Each of the 7 point defects in crystals that contain boron in the table was calculated with rVV10 in the unnamed code, and the table gives the resulting distance to the site's neighbours and change in volume per atom.

```
crystal    crystal structure                      defect  mean distance to neighbours (Å)  change in volume (%)
B2TeC                    R3m  Se-doped, cell of 28 atoms                             2.01                  -1.5
AlBP2                   C2/m   C-doped, cell of 48 atoms                             1.87                  -2.5
BP                       R3m   C-doped, cell of 50 atoms                             1.56                  -2.0
BN                     P-6m2                     5.56% C                             1.51                   0.8
AlB6N7                    R3   C-doped, cell of 56 atoms                             1.49                   1.0
Al4B4AsN7                 Pm                     7.14% C                             1.48                   1.8
AlB5N6                    Cm   C-doped, cell of 36 atoms                             1.42                   0.9
```

On the whole, distance to the site's neighbours and change in volume per atom move in opposite directions here: where the distance to the site's neighbours is larger, the change in volume per atom is mostly smaller. The comparison of Se-doped B2TeC with C-doped AlBP2 runs against the tendency: the distance to the site's neighbours of Se-doped B2TeC is larger (2.01 Å against 1.87 Å), whereas its change in volume per atom is larger (-1.5 % against -2.5 %). The 4 crystals that contain nitrogen have a mean change in volume per atom of 1.1 %, compared with -2.0 % for the others. In change in volume per atom, the table spans from C-doped AlBP2, at -2.5 %, up to Al4B4AsN7 with 7.14% C, at 1.8 %.